## Crystals of space group Immm: Debye temperature, shear modulus and effective electron mass

Here we compare 11 crystals of space group Immm by their Debye temperature, shear modulus and effective electron mass. Every value comes from a PBEsol calculation in VASP.

| crystal | elastic Debye temperature (K) | shear modulus (GPa) | electron mass (mₑ) |
|---|---|---|---|
| HfSn3O8 | 502.65 | 90.8 | 0.256 |
| NaO | 454.67 | 25.8 | 0.748 |
| YGa2N3 | 514.45 | 79.7 | 0.123 |
| HfSi3O8 | 790.93 | 148.2 | 0.797 |
| AlGa2N3 | 812.84 | 168.6 | 0.288 |
| GaIn2N3 | 536.21 | 109.8 | 0.089 |
| HfGe3O8 | 610.39 | 113.1 | 0.268 |
| HfSi2SnO8 | 683.63 | 131.3 | 0.344 |
| Hf2GeSnO8 | 520.96 | 101.6 | 0.336 |
| Si3SnO8 | 860.68 | 149.4 | 0.360 |
| K2MgO2 | 287.84 | 12.6 | 0.357 |

The Debye temperatures scatter without a clear trend when we order the crystals by effective electron mass. The effective electron mass drops steadily down the group, as the series HfSi3O8 0.797 mₑ, HfGe3O8 0.268 mₑ, HfSn3O8 0.256 mₑ shows.